The following table gives calculated electronic permittivity, Debye temperature and Poisson's ratio for 11 crystals of space group Pmn2_1. The calculations used PBEsol as implemented in VASP 6.6.1. The mean atomic mass is given by the composition alone and requires no calculation of the crystal.

| crystal | electronic relative permittivity | elastic Debye temperature (K) | mean atomic mass (u) | Poisson's ratio |
|---|---|---|---|---|
| HfGeO4 | 4.72 | 565.1 | 52.52 | 0.2857 |
| RuSO | 13.21 | 581.7 | 49.71 | 0.2834 |
| Al2AsP | 8.99 | 434.6 | 39.96 | 0.2801 |
| GaAlN2 | 5.13 | 729.5 | 31.18 | 0.2574 |
| In2SeS | 12.19 | 210.8 | 85.17 | 0.2484 |
| RbNaLi2O2 | 3.13 | 319.1 | 25.72 | 0.2454 |
| GaHO2 | 3.98 | 720.5 | 25.68 | 0.2383 |
| TaSbO4 | 6.10 | 356.8 | 61.12 | 0.2202 |
| SiCN2 | 5.69 | 1057.4 | 17.03 | 0.2195 |
| GaInS2 | 9.96 | 272.5 | 62.17 | 0.2121 |
| AlHO2 | 3.24 | 1116.9 | 15.00 | 0.1700 |

Among the crystals listed, AlHO2 has the highest Debye temperature, at 1116.9 K, and In2SeS the lowest Debye temperature, at 210.8 K. A higher Debye temperature tends to go with a lower mean atomic mass, although not in every case. One departure from the trend concerns HfGeO4 and RbNaLi2O2. The Debye temperature is 565.1 K for HfGeO4 and 319.1 K for RbNaLi2O2, while the mean atomic mass is 52.52 u and 25.72 u respectively, so the mean atomic mass of HfGeO4 is higher. A mean Debye temperature of 355.0 K applies to the 3 crystals that contain sulfur, while the rest average 662.5 K.